Here are 11 crystals of space group R3m that contain phosphorus with their band gaps. None of these numbers were measured. They come from r2SCAN calculations run in VASP 6.6.1. A separate method, PBE, was used earlier to relax the crystal structures. The mean atomic mass is bookkeeping. It follows from the formula of each crystal.

| crystal | band gap (eV) | mean atomic mass (u) |
|---|---|---|
| CaMgPI | 2.271 | 56 |
| Li2ZnCdP2 | 1.356 | 42 |
| AlIn3AsP3 | 0.909 | 67 |
| GaIn3P4 | 0.756 | 67 |
| Al2In5As3P4 | 0.716 | 70 |
| Al4SbP3 | 0.376 | 40 |
| InBP2 | 0.204 | 47 |
| GePbBiP | 0.000 | 130 |
| In2SbP | 0.000 | 96 |
| In4AsP2N | 0.000 | 76 |
| SnPbBiP | 0.000 | 141 |

As a rule, the mean atomic mass goes down as the band gap goes up. It is a tendency, not a law. Not every crystal fits. CaMgPI has a larger band gap than Al4SbP3, 2.271 eV against 0.376 eV. Yet its mean atomic mass is higher, 56 u against 40 u.